Calculated with HSE06 in VASP, the ionisation energy and minimum direct gap of 11 films with (110) faces are set out below. All crystal structures were relaxed beforehand with PBE.

| crystal | crystal structure | film | ionisation energy (eV) | minimum direct gap (eV) |
|---|---|---|---|---|
| In2BiAs(110) | – | 10 Å, As at the surface | 4.86 | 0.4 |
| Al2SbP(110) | – | 8 Å, Sb at the surface | 4.80 | 1.1 |
| SiGeSn2(110) | Imm2 | 12.4 Å, H-capped | 4.97 | 1.1 |
| In2SbP(110) | – | 8 Å, Sb at the surface | 4.67 | 1.3 |
| InAs(110) | zinc blende | 6.6 Å | 5.30 | 1.4 |
| InAgSe2(110) | I-42d | 10.9 Å | 6.25 | 1.8 |
| ZnSe2(110) | Pa-3 | 9.0 Å | 5.81 | 1.9 |
| GeSe2(110) | I-42d | 15.0 Å | 6.81 | 2.3 |
| BP(110) | zinc blende | 9.6 Å | 6.07 | 2.4 |
| BaTe(110) | rock salt | 10.0 Å | 4.55 | 2.5 |
| CsH(110) | CsCl type | 10.9 Å | 3.46 | 3.5 |

Judged from this table, ionisation energy and minimum direct gap are not related in any obvious manner.